The table lists defect formation energy and maximum shift of a host atom for 13 hydrogen interstitials. All values were calculated at the PBEsol level with Quantum ESPRESSO 7.5.

| crystal | crystal structure | defect | defect formation energy (eV) | max. shift of a host atom (Å) |
|---|---|---|---|---|
| K2WCl6 | Fm-3m | H interstitial, cell of 37 atoms | 2.81 | 0.01 |
| Zr | hcp | H interstitial, cell of 37 atoms | -0.59 | 0.03 |
| Pt | fcc | H interstitial, cell of 28 atoms | 0.46 | 0.03 |
| HfB2 | P6/mmm | H interstitial, cell of 25 atoms | 1.62 | 0.05 |
| CoSi | P2_13 | H interstitial, cell of 33 atoms | 0.71 | 0.08 |
| ZnPt3O6 | Cmmm | H interstitial, cell of 31 atoms | 0.36 | 0.09 |
| Si3N4 | I-43d | H interstitial, cell of 29 atoms | 2.95 | 0.09 |
| AlRu | CsCl type | H interstitial, cell of 33 atoms | 0.22 | 0.11 |
| CrAuS2 | R-3m | H interstitial, cell of 33 atoms | 0.44 | 0.18 |
| KBr | CsCl type | H interstitial, cell of 33 atoms | 2.40 | 0.26 |
| Ag3PO4 | P-43n | H interstitial, cell of 33 atoms | 0.65 | 0.28 |
| Si5Ge | C2/m | H interstitial, cell of 25 atoms | 1.35 | 0.41 |
| Si | R-3 | H interstitial, cell of 33 atoms | 0.66 | 0.50 |

Across the listed crystals, defect formation energy and maximum shift of a host atom vary without a clear connection.